The calculations used BEEF-vdW as implemented in VASP. They were carried out for 9 crystals that contain tungsten. The table gives the resulting density and volume per atom. Mean atomic masses come from the formulas alone. No calculation was needed for them.

| crystal | mean atomic mass (u) | density (g/cm³) | volume per atom (Å³) |
|---|---|---|---|
| WGe2 (I4/mmm) | 109.7 | 11.8 | 15.475 |
| TaPt2W5 (P-4m2) | 186.3 | 19.0 | 16.305 |
| TaWSi4 (P4/nmm) | 79.5 | 9.4 | 14.117 |
| PtWMo2 (Amm2) | 142.7 | 15.0 | 15.786 |
| Zr2HfW3N6 (P3) | 83.0 | 11.7 | 11.836 |
| PtW3 (Pm-3n) | 186.7 | 19.3 | 16.058 |
| WSiGe (I4mm) | 94.9 | 10.8 | 14.519 |
| W2Si3Ge (Amm2) | 87.4 | 10.3 | 14.058 |
| Ta5Pt2W (P-4m2) | 184.8 | 17.7 | 17.316 |

The volume per atom ranges from 11.836 Å³ for Zr2HfW3N6 to 17.316 Å³ for Ta5Pt2W. The table shows a tendency. A higher mean atomic mass usually comes with a larger volume per atom. An exception appears with PtW3 and Ta5Pt2W. With 186.7 u, PtW3 has the higher mean atomic mass, while Ta5Pt2W has 184.8 u. The volume per atom of PtW3, 16.058 Å³, is smaller than the 17.316 Å³ of Ta5Pt2W. Taken together, the 4 crystals that contain platinum average 16.366 Å³ in volume per atom. The remaining crystals average 14.001 Å³.